**Computed mean nearest-neighbour distance and band gap for single layers**

I've put the mean nearest-neighbour distance and band gap of 13 single layers into the table below. The figures come from PBEsol calculations run in VASP 6.6.1.

| crystal | mean nearest-neighbour distance (Å) | band gap (eV) |
|---|---|---|
| Zr2Hf2P4ICl3 | 2.5716 | 1.13 |
| HfSn2TeSe5 | 2.6893 | 0.00 |
| Ni2PBr2Cl | 2.3210 | 0.00 |
| SiPbAs2 | 2.4519 | 0.20 |
| ReWMoSe3S3 | 2.4138 | 0.00 |
| GaSnSbS4 | 2.6284 | 0.41 |
| HfSn2S6 | 2.5604 | 0.95 |
| Mn2TeSe | 2.3988 | 0.00 |
| NbMoSeS3 | 2.4308 | 0.00 |
| Al6TeSe5 | 2.4645 | 1.88 |
| NbTeSe | 2.6502 | 0.00 |
| Zr2HfTeSe5 | 2.6771 | 0.00 |
| TiWTe3S | 2.5464 | 0.00 |

Comparing band gap with mean nearest-neighbour distance across these crystals, I find no recognisable pattern. Of all the crystals here, HfSn2TeSe5 has the largest mean nearest-neighbour distance (2.6893 Å) and Ni2PBr2Cl the smallest (2.3210 Å).